Each row gives ionisation energy and minimum direct gap for one of 12 films with (110) faces. The values come from LDA calculations in Quantum ESPRESSO. Relaxation of the structures was done earlier with PBEsol, not with the method used here.

<table>
<tr><th>crystal</th><th>crystal structure</th><th>film</th><th>ionisation energy (eV)</th><th>minimum direct gap (eV)</th></tr>
<tr><td>CsCl(110)</td><td>rock salt</td><td>7.3 Å</td><td>5.577</td><td>3.847</td></tr>
<tr><td>NaSi2N3(110)</td><td>Cmc2_1</td><td>14.3 Å</td><td>4.743</td><td>3.367</td></tr>
<tr><td>SiGeO4(110)</td><td>I4_1md</td><td>4.3 Å</td><td>8.969</td><td>3.132</td></tr>
<tr><td>BN(110)</td><td>–</td><td>8 Å, B at the surface</td><td>6.903</td><td>2.925</td></tr>
<tr><td>ZnS(110)</td><td>–</td><td>10 Å, S at the surface</td><td>6.219</td><td>2.274</td></tr>
<tr><td>CuCl(110)</td><td>zinc blende</td><td>11.2 Å</td><td>5.703</td><td>1.475</td></tr>
<tr><td>InP(110)</td><td>zinc blende</td><td>8.3 Å</td><td>5.391</td><td>1.163</td></tr>
<tr><td>ScN(110)</td><td>rock salt</td><td>6.3 Å</td><td>3.780</td><td>1.018</td></tr>
<tr><td>PbTe(110)</td><td>rock salt</td><td>9.1 Å</td><td>4.937</td><td>0.884</td></tr>
<tr><td>Si(110)</td><td>diamond</td><td>11.5 Å, H-capped</td><td>4.796</td><td>0.864</td></tr>
<tr><td>SnO2(110)</td><td>rutile</td><td>16.8 Å</td><td>7.712</td><td>0.752</td></tr>
<tr><td>HgS(110)</td><td>zinc blende</td><td>16.6 Å</td><td>5.704</td><td>0.147</td></tr>
</table>

We find no clear trend of the ionisation energy with the minimum direct gap in this set. CsCl(110) and HgS(110) mark the two ends of the minimum direct gap range. The value is 3.847 eV for CsCl(110) and 0.147 eV for HgS(110).